Table of effective electron mass and band gap: crystals that contain oxygen

The table lists the effective electron mass and band gap of 8 crystals that contain oxygen, calculated with r2SCAN in GPAW. Structures: relaxed with PBE before these calculations. No calculation is needed for the mean atomic mass: the formula gives it.

```
crystal         structure  electron mass (mₑ)  mean atomic mass (u)  band gap (eV)
ZrSO         half-Heusler                 0.5                 46.43          1.525
Li2ZnSiGeO6            P2                 0.5                 25.09          3.959
SiCO4                  C2                 0.6                 17.35          6.978
LiGaInCuO4           P3m1                 0.4                 39.88          0.390
SiTeO4               Cmmm                 1.0                 36.61          0.539
HgSO4               F-43m                 0.5                 49.44          2.219
MgIn2O4            spinel                 0.3                 45.42          2.400
InAu7O4              C2/m                 0.7                129.80          0.668
```

At the extremes of effective electron mass stand SiTeO4 with 1.0 mₑ and MgIn2O4 with 0.3 mₑ. Sorting by effective electron mass gives no clear order in band gap. Averaged over the 3 crystals that contain silicon, the effective electron mass is 0.7 mₑ, against 0.5 mₑ for the remainder.